Each row gives the maximum shift of a host atom, defect formation energy and outward shift of the neighbours of one of 7 point defects in crystals that contain oxygen, as calculated with MACE-MPA-0+D3(BJ) in MACE 0.3.16.

```json
[
  {"crystal": "SrTiO3", "crystal structure": "cubic perovskite", "defect": "O vacancy, cell of 34 atoms", "max. shift of a host atom (Å)": 0.2, "defect formation energy (eV)": 5.0, "mean outward shift of neighbours (Å)": 0.122},
  {"crystal": "Ba2ZrHfO6", "crystal structure": "P4/mmm", "defect": "Ba vacancy, cell of 29 atoms", "max. shift of a host atom (Å)": 0.2, "defect formation energy (eV)": 8.5, "mean outward shift of neighbours (Å)": 0.107},
  {"crystal": "Mg5ZnO6", "crystal structure": "Cmmm", "defect": "Mg vacancy (site 2 of 3), cell of 23 atoms", "max. shift of a host atom (Å)": 0.1, "defect formation energy (eV)": 7.7, "mean outward shift of neighbours (Å)": 0.095},
  {"crystal": "ZrTi3O8", "crystal structure": "C222", "defect": "O vacancy (site 3 of 3), cell of 35 atoms", "max. shift of a host atom (Å)": 0.3, "defect formation energy (eV)": 4.5, "mean outward shift of neighbours (Å)": 0.262},
  {"crystal": "ZrTi2Pb3O9", "crystal structure": "Pmm2", "defect": "Pb vacancy (site 1 of 2), cell of 29 atoms", "max. shift of a host atom (Å)": 0.5, "defect formation energy (eV)": 3.9, "mean outward shift of neighbours (Å)": 0.096},
  {"crystal": "SrO", "crystal structure": "rock salt", "defect": "O vacancy, cell of 31 atoms", "max. shift of a host atom (Å)": 0.1, "defect formation energy (eV)": 6.3, "mean outward shift of neighbours (Å)": 0.106},
  {"crystal": "SiO2", "crystal structure": "C2", "defect": "O vacancy (site 2 of 5), cell of 35 atoms", "max. shift of a host atom (Å)": 0.2, "defect formation energy (eV)": 6.1, "mean outward shift of neighbours (Å)": -0.229}
]
```

Defect formation energy ranges from 3.9 eV for the Pb vacancy in ZrTi2Pb3O9 to 8.5 eV for the Ba vacancy in Ba2ZrHfO6. Crystals with a higher defect formation energy mostly have a smaller maximum shift of a host atom. Compare the Ba vacancy in Ba2ZrHfO6 with the O vacancy in SrO: defect formation energy 8.5 eV against 6.3 eV, maximum shift of a host atom 0.2 Å against 0.1 Å. The defect formation energy of the Ba vacancy in Ba2ZrHfO6 is higher, yet its maximum shift of a host atom is larger.